**A table of lattice parameter a and minimum direct gap for crystals of space group P-4m2**

Calculated values of lattice parameter a and minimum direct gap for 10 crystals of space group P-4m2 are collected in the table. All calculations used PBE+D3(BJ) and were run in the unnamed code.

| crystal | a (Å) | minimum direct gap (eV) |
|---|---|---|
| GaInN2 | 3.353 | 0.28 |
| SiPbS4 | 3.587 | 0.67 |
| SiSnS4 | 3.534 | 1.46 |
| ZnHgI4 | 4.253 | 1.55 |
| Bi2SI2O | 4.297 | 1.61 |
| Bi2SCl2O | 4.208 | 1.61 |
| Bi2SBr2O | 4.245 | 1.62 |
| SiGeS4 | 3.416 | 1.73 |
| YGaN2 | 3.473 | 1.76 |
| ScGaN2 | 3.320 | 2.78 |

No crystal in the table exceeds ScGaN2 in minimum direct gap, at 2.78 eV, and none falls below GaInN2, at 0.28 eV. The lattice parameter a and the minimum direct gap show no clear relation in this table. Although the lattice parameter a is almost equal for the two crystals (3.353 Å for GaInN2, 3.320 Å for ScGaN2), they differ clearly in minimum direct gap (0.28 eV against 2.78 eV). The calculations leave open whether each of these crystals can be made, and several exist only as theoretical structures.